The densities of states near the Fermi level of crystals of four elements

This table gives calculated values of the densities of states near the Fermi level for 9 crystals of four elements. The calculations were carried out with TPSS in Quantum ESPRESSO. Structural relaxation was done separately, with PBEsol, before the properties were calculated. Unlike the other columns, the mean atomic mass is not calculated but is fixed by the chemical formula.

| crystal | structure | mean atomic mass (u) | DOS within 0.2 eV of the Fermi level (states/eV per atom) |
|---|---|---|---|
| Li3Zr2Ir3B | R3m | 88 | 0.59 |
| Ni2PtIrSi4 | Pm | 77 | 0.24 |
| Al4NiCuIr2 | Cmmm | 77 | 0.29 |
| La2CuPdSi4 | Amm2 | 70 | 0.43 |
| TaVCN | P3m1 | 64 | 0.66 |
| ZrHfMoSi6 | P2 | 59 | 0.25 |
| ZrVMoSi6 | P2 | 45 | 0.36 |
| ZrTiMoSi6 | P2 | 45 | 0.26 |
| ZrTi2NbN4 | Cmmm | 42 | 0.41 |

The density of states near the Fermi level does not follow the mean atomic mass in any evident way here. Of all the entries, Ni2PtIrSi4 shows the lowest density of states near the Fermi level and TaVCN the highest, with values of 0.24 states/eV per atom and 0.66 states/eV per atom respectively.

Calculations of this kind do not show whether all of these crystals can be made, and some of them exist only on paper.